## Crystals that contain oxygen: band gaps

We calculate the band gaps of 9 crystals that contain oxygen with LAK, using VASP, and collect the values in the table below. A relaxation with PBEsol provides the crystal structures used here. The mean atomic mass is given by the formula and is not a calculated result.

| crystal | structure | band gap (eV) | mean atomic mass (u) |
|---|---|---|---|
| CdSnO2 | P4/mmm | 0.000 | 65.78 |
| Li2NbSbO6 | R3 | 3.713 | 32.45 |
| HfTiO4 | P2/c | 3.542 | 48.39 |
| YbNb2O6 | P4/mmm | 2.015 | 50.54 |
| FeO | rock salt | 0.000 | 35.92 |
| SiO2 | P4_12_12 | 5.939 | 20.03 |
| SrZrO3 | cubic perovskite | 4.083 | 45.37 |
| Al3GaO6 | R32 | 6.026 | 24.67 |
| LaNiO3 | cubic perovskite | 0.000 | 49.12 |

The band gap and the mean atomic mass largely run against each other: a larger band gap usually comes with a lower mean atomic mass. The tendency does not hold for HfTiO4 and FeO. With 3.542 eV against 0.000 eV, HfTiO4 has the larger band gap, yet its mean atomic mass is higher: 48.39 u against 35.92 u.